**Calculated defect formation energy and outward shift of the neighbours of point defects in crystals that contain platinum**

The following table gives the calculated defect formation energy and outward shift of the neighbours of 9 point defects in crystals that contain platinum. The calculations were carried out with PET-MAD-S 1.6 in UPET.

```
crystal,crystal structure,defect,defect formation energy (eV),mean outward shift of neighbours (Å)
Al3CuPt,P3m1,"Pt vacancy, cell of 29 atoms",3.6,-0.06
PtSi,Pnma,"Pt vacancy, cell of 31 atoms",2.0,-0.10
PtRuRe2Si2,Pmn2_1,"Pt vacancy, cell of 23 atoms",2.0,-0.23
PdPt5Si5Ge,P4mm,"Pt vacancy (site 5 of 5), cell of 47 atoms",1.7,-0.03
Pt2Rh,CdI2 type,"Rh vacancy, +1.5% biaxial strain in the (0001) plane, cell of 26 atoms",1.4,-0.05
Au3Pt5,I4/mmm,"Pt vacancy (next to 4 Au and 8 Pt), cell of 31 atoms",1.4,-0.04
PtRu,WC type,"Pt vacancy, cell of 35 atoms",1.0,-0.07
Zn3Al2Pt3,Pm,"Pt-on-Al antisite (13-fold site), cell of 32 atoms",0.5,0.01
Ni3PtSi4,R3,"Pt-on-Si antisite (next to 6 Ni, 1 Pt and 6 Si), cell of 32 atoms",-1.4,0.05
```

In general, a higher defect formation energy is accompanied by a smaller outward shift of the neighbours, although the relation is not strict. The tendency does not hold for the Pt vacancy in PdPt5Si5Ge and the Pt vacancy in PtRu. Here the Pt vacancy in PdPt5Si5Ge has the higher defect formation energy (1.7 eV, against 1.0 eV for the Pt vacancy in PtRu), but its outward shift of the neighbours, −0.03 Å, is larger than the −0.07 Å found for the Pt vacancy in PtRu. At one end of the range lies the Pt-on-Si antisite in Ni3PtSi4, with an outward shift of the neighbours of 0.05 Å, and at the other end lies the Pt vacancy in PtRuRe2Si2, with an outward shift of the neighbours of −0.23 Å. Energies are given for neutral defects. The pure elements serve as the reservoirs with which atoms are exchanged.